Below are the net spin moment per atom, work function and surface energy of 10 films with (10-10) faces. They were calculated with VASP, using LDA.

| crystal | crystal structure | film | net moment per atom (μB) | work function (eV) | surface energy (J/m²) |
|---|---|---|---|---|---|
| TiFe2(10-10) | P6_3/mmc | 11.9 Å | 0.448 | 4.351 | 3.2 |
| NbMnGe(10-10) | P-62m | 5.5 Å | 0.386 | 4.423 | 2.9 |
| NiPt(10-10) | R-3m | 5.4 Å | 0.516 | 5.538 | 2.5 |
| NiPd(10-10) | R-3m | 5.3 Å | 0.542 | 5.211 | 2.3 |
| CoPd(10-10) | P-3m1 | 4.5 Å | 1.055 | 5.363 | 2.1 |
| RbFeMo2O8(10-10) | P-3m1 | 4.9 Å | 0.208 | 4.985 | 2.0 |
| CrSb(10-10) | NiAs type | 6.7 Å | 1.312 | 4.901 | 1.4 |
| LiFeS2(10-10) | P-3m1 | 8.7 Å | 0.299 | 5.172 | 0.8 |
| SmTe(10-10) | NiAs type | 3.8 Å | 2.999 | 3.634 | 0.7 |
| MnNiS2(10-10) | R-3m | 4.8 Å | 0.335 | 5.402 | 0.0 |

Of all entries, the net spin moment per atom of SmTe(10-10) was largest (2.999 μB), and that of RbFeMo2O8(10-10) was smallest (0.208 μB). No clear relation between work function and net spin moment per atom was seen in this table.